# Lattice parameter a and formation energy across crystals with the Heusler structure

For 14 crystals with the Heusler structure we now have lattice parameter a and formation energy, calculated at the PW91 level in GPAW. They are all in the table.

<table>
<tr><th>crystal</th><th>a (Å)</th><th>formation energy (eV/atom)</th></tr>
<tr><td>MnNi2Ge</td><td>5.8082</td><td>-0.199</td></tr>
<tr><td>AlNi2Ge</td><td>5.8321</td><td>-0.360</td></tr>
<tr><td>Ni2RuGe</td><td>5.8558</td><td>0.104</td></tr>
<tr><td>LiZn2Ni</td><td>5.8784</td><td>-0.256</td></tr>
<tr><td>TiAlNi2</td><td>5.8955</td><td>-0.633</td></tr>
<tr><td>AlNi2W</td><td>5.9125</td><td>-0.164</td></tr>
<tr><td>TiZn2Ni</td><td>6.0033</td><td>-0.222</td></tr>
<tr><td>MnInNi2</td><td>6.0515</td><td>-0.089</td></tr>
<tr><td>ScZn2Ni</td><td>6.1826</td><td>-0.326</td></tr>
<tr><td>NbAlRu2</td><td>6.1840</td><td>-0.648</td></tr>
<tr><td>NbMnRu2</td><td>6.1926</td><td>-0.158</td></tr>
<tr><td>MnInCu2</td><td>6.2035</td><td>0.075</td></tr>
<tr><td>MnRh2Sn</td><td>6.3034</td><td>-0.389</td></tr>
<tr><td>Mg2MnIn</td><td>6.8309</td><td>0.159</td></tr>
</table>

Of all crystals in the table, Mg2MnIn has the highest formation energy (0.159 eV/atom) and NbAlRu2 the lowest formation energy (-0.648 eV/atom). There is no obvious pattern linking formation energy to lattice parameter a among these crystals. On average, the formation energy is 0.048 eV/atom for the 3 crystals that contain indium and -0.296 eV/atom for the others. A close match in lattice parameter a doesn't mean a close formation energy. Compare Ni2RuGe (5.8558 Å, 0.104 eV/atom) with LiZn2Ni (5.8784 Å, -0.256 eV/atom).